Formation energy, density and volume per atom of crystals that contain molybdenum

For 10 crystals that contain molybdenum, we calculated the formation energy, density and volume per atom with rSCAN, using VASP. The results are collected in the following table. The mean atomic mass is taken from the formula of each crystal rather than from the calculations.

```
crystal           formation energy (eV/atom)  density (g/cm³)  mean atomic mass (u)  volume per atom (Å³)
ReWMoO9 (P3m1)                       -2.0021              6.2                  50.8                  13.5
W3Mo2N5 (P-6m2)                      -0.3286             13.4                  81.3                  10.1
Ta2MoB6 (R-3m)                       -0.5443             10.7                  58.1                   9.0
MoGe2 (P6_222)                       -0.0639              8.9                  80.4                  15.0
MoSiGe (P3_212)                      -0.2167              7.7                  65.6                  14.2
ReWMoSe9 (P3m1)                       0.1857              5.3                  98.1                  30.8
TaMo2N3 (R32)                        -0.7683             11.1                  69.1                  10.3
HfMoCN (P3m1)                        -0.7590             11.2                  75.1                  11.1
Ag3Ir3W4Mo2 (Pm)                      0.2468             16.5                 152.3                  15.3
Ta2WMo (Heusler)                     -0.1394             16.0                 160.4                  16.7
```

Of all crystals here, ReWMoO9 comes out with the lowest formation energy, -2.0021 eV/atom. At the other end is Ag3Ir3W4Mo2, with 0.2468 eV/atom. On the whole, a higher formation energy tends to come with a higher mean atomic mass. This does not hold for Ta2MoB6 and TaMo2N3. The formation energy of Ta2MoB6 is higher (-0.5443 eV/atom against -0.7683 eV/atom), but its mean atomic mass of 58.1 u is lower than the 69.1 u of TaMo2N3. These calculations say nothing about whether every crystal here can be made, and some are known only on paper.